The following table covers 9 point defects in crystals that contain sulfur. Their substitution energy and maximum atomic spin moment are not measured values but results of r2SCAN+D3(BJ) calculations that I carried out with VASP 6.6.1.

```
crystal  crystal structure                      defect  substitution energy (eV)  max. spin moment of an atom (μB)
SbSI                  Pnma  Sn-doped, cell of 24 atoms                      0.25                              0.23
As2S3               P2_1/c  Cd-doped, cell of 40 atoms                      0.62                              0.25
VWTe2S2              P-6m2  In-doped, cell of 24 atoms                      2.60                              1.26
WMo3S8                Imm2  Fe-doped, cell of 24 atoms                      3.28                              2.29
W3MoS8                Pmm2  Fe-doped, cell of 24 atoms                      3.06                              2.44
SnS2             CdI2 type  Ta-doped, cell of 27 atoms                     −1.20                              0.40
TiS2             CdI2 type   V-doped, cell of 27 atoms                      1.78                              1.09
Sn2Se3S               P2/m   P-doped, cell of 24 atoms                      2.18                              0.29
Sb2S3                 Pnma  Bi-doped, cell of 40 atoms                      1.99                              0.26
```

Among these crystals, the maximum atomic spin moment reaches its maximum of 2.44 μB for Fe-doped W3MoS8 and its minimum of 0.23 μB for Sn-doped SbSI. Crystals with a higher substitution energy mostly have a larger maximum atomic spin moment as well. The tendency does not hold for Cd-doped As2S3 and Ta-doped SnS2. The substitution energy is 0.62 eV for Cd-doped As2S3 and −1.20 eV for Ta-doped SnS2, so it is higher for Cd-doped As2S3, whereas the maximum atomic spin moment of Cd-doped As2S3 (0.25 μB) is smaller than that of Ta-doped SnS2 (0.40 μB). P-doped Sn2Se3S and V-doped TiS2 also depart from the tendency. Although the substitution energy of P-doped Sn2Se3S is higher, at 2.18 eV compared with 1.78 eV for V-doped TiS2, its maximum atomic spin moment (0.29 μB) is smaller than that of V-doped TiS2 (1.09 μB). Taking the 3 crystals that contain tungsten as a group, I obtain a mean maximum atomic spin moment of 2.00 μB, against 0.42 μB for all other entries. All defects considered here are neutral. Their energies are given for atoms exchanged with the pure elements.